Computed density, formation energy and lattice parameter b for crystals of space group Pmn2_1 that contain bismuth

Calculations with MACE-MPA-0 in MACE provided the density, formation energy and lattice parameter b of 8 crystals of space group Pmn2_1 that contain bismuth, which are listed in the table below.

| crystal | density (g/cm³) | formation energy (eV/atom) | b (Å) |
|---|---|---|---|
| Ga6BiSbAs4 | 5.54 | -0.23 | 8.33 |
| AlNiPdBi | 9.55 | -0.36 | 6.43 |
| MnGaFeBi | 9.31 | 0.16 | 6.17 |
| GaNi2Bi | 10.12 | -0.13 | 6.17 |
| CaBi2O6 | 6.76 | -1.42 | 5.91 |
| CdBi2O6 | 7.73 | -0.96 | 5.87 |
| ZnBi2O6 | 7.57 | -1.00 | 5.84 |
| MgBi2O6 | 7.08 | -1.31 | 5.79 |

Crystals with a larger lattice parameter b tend to have a higher formation energy as well. The trend does not hold for Ga6BiSbAs4 and MnGaFeBi. Although the lattice parameter b of Ga6BiSbAs4 is larger, at 8.33 Å compared with 6.17 Å, its formation energy is lower: -0.23 eV/atom against 0.16 eV/atom. With 8.33 Å, the lattice parameter b of Ga6BiSbAs4 is the largest in the table. That of MgBi2O6, 5.79 Å, is the smallest.